We calculate the effective electron mass and band gap of 6 crystals that contain titanium with LDA, running GPAW 26.7.0, and collect the results in this table. Before these calculations, we relax all crystal structures with PBEsol. We derive the mean atomic mass from the chemical formula, not from the calculations.

| crystal | mean atomic mass (u) | electron mass (mₑ) | band gap (eV) |
|---|---|---|---|
| Ti4PdPt3Sn4 (P-43m) | 113 | 1.4 | 0.75 |
| TiGeO4 (C2) | 31 | 3.3 | 3.97 |
| Ba2HfTiO6 (Amm2) | 60 | 2.2 | 2.72 |
| NaTi2BiO6 (I-42m) | 42 | 0.9 | 2.15 |
| TiGeO4 (F-43m) | 31 | 4.3 | 4.22 |
| Li4ZrTiO6 (C2) | 22 | 1.0 | 2.93 |

The mean atomic mass and the band gap tend to move in opposite directions: a higher mean atomic mass usually comes with a smaller band gap. TiGeO4 (F-43m) and Li4ZrTiO6 run against this tendency: TiGeO4 (F-43m) has the higher mean atomic mass (31 u against 22 u), yet its band gap is larger (4.22 eV against 2.93 eV). TiGeO4 (F-43m) has the largest band gap in the table, at 4.22 eV, and Ti4PdPt3Sn4 has the smallest, at 0.75 eV.

The band gaps here come from LDA, which usually gives smaller values than measurements do.